We calculated the formation energy, volume per atom and band gap of 8 crystals of three elements with vdW-DF in SIESTA. The results are collected in the table below.

```
crystal,formation energy (eV/atom),volume per atom (Å³),band gap (eV)
LaSO (Cmce),-2.91,20.7,1.53
HfWO5 (I4mm),-2.77,19.9,1.52
TiWO5 (I4mm),-2.58,18.0,0.74
TaW2Mo (Pmmm),-0.11,16.9,0.00
YTaO4 (P2/c),-3.54,13.0,4.00
NbSi2C3 (P3m1),-0.05,12.2,0.00
Si2N2O (Cmc2_1),-1.64,12.2,5.21
Mn2Cr2C (P4/mmm),0.12,10.9,0.00
```

When the crystals are compared by volume per atom, those with a larger volume per atom mostly have a lower formation energy. HfWO5 and YTaO4 do not follow this tendency. HfWO5 has the larger volume per atom (19.9 Å³ against 13.0 Å³), but its formation energy is higher (-2.77 eV/atom against -3.54 eV/atom). The mean volume per atom is 18.3 Å³ for the 3 crystals that contain tungsten and 13.8 Å³ for the crystals that do not. Among these crystals, the volume per atom ranges from 10.9 Å³ for Mn2Cr2C to 20.7 Å³ for LaSO.